### Crystals of two elements: mean nearest-neighbour distance, bulk modulus, elastic constant C11 and shear modulus

This table gives mean nearest-neighbour distance, bulk modulus, elastic constant C11 and shear modulus for 8 crystals of two elements. None of these values are measured. They come from r2SCAN+SOC calculations carried out in VASP 6.6.1.

```json
[
  {"crystal": "TlCl", "structure": "rock salt", "mean nearest-neighbour distance (Å)": 3.210, "bulk modulus (GPa)": 22.2, "C11 (GPa)": 48.3, "shear modulus (GPa)": 6.75},
  {"crystal": "InSb", "structure": "wurtzite", "mean nearest-neighbour distance (Å)": 2.838, "bulk modulus (GPa)": 44.6, "C11 (GPa)": 77.2, "shear modulus (GPa)": 21.90},
  {"crystal": "AlN", "structure": "rock salt", "mean nearest-neighbour distance (Å)": 2.017, "bulk modulus (GPa)": 278.6, "C11 (GPa)": 476.6, "shear modulus (GPa)": 243.32},
  {"crystal": "YF3", "structure": "ReO3 type", "mean nearest-neighbour distance (Å)": 2.175, "bulk modulus (GPa)": 78.1, "C11 (GPa)": 209.4, "shear modulus (GPa)": 30.06},
  {"crystal": "InAs", "structure": "wurtzite", "mean nearest-neighbour distance (Å)": 2.642, "bulk modulus (GPa)": 56.8, "C11 (GPa)": 97.4, "shear modulus (GPa)": 28.14},
  {"crystal": "TaAs", "structure": "I4_1md", "mean nearest-neighbour distance (Å)": 2.613, "bulk modulus (GPa)": 186.3, "C11 (GPa)": 310.7, "shear modulus (GPa)": 101.75},
  {"crystal": "AlF3", "structure": "ReO3 type", "mean nearest-neighbour distance (Å)": 1.796, "bulk modulus (GPa)": 141.0, "C11 (GPa)": 334.1, "shear modulus (GPa)": 85.60},
  {"crystal": "InF3", "structure": "ReO3 type", "mean nearest-neighbour distance (Å)": 2.072, "bulk modulus (GPa)": 96.6, "C11 (GPa)": 240.6, "shear modulus (GPa)": 36.66}
]
```

Looking at the mean nearest-neighbour distance column, the largest value is 3.210 Å for TlCl and the smallest is 1.796 Å for AlF3. The mean nearest-neighbour distance and the elastic constant C11 tend to move in opposite directions here: a larger mean nearest-neighbour distance usually comes with a lower elastic constant C11. AlN and AlF3 go against this trend. AlN has the larger mean nearest-neighbour distance of the two (2.017 Å against 1.796 Å), yet its elastic constant C11 (476.6 GPa) is higher than that of AlF3 (334.1 GPa). With mean nearest-neighbour distances of 2.642 Å and 2.613 Å, InAs and TaAs are hardly different in this respect. Their elastic constants C11, 97.4 GPa and 310.7 GPa, are clearly apart.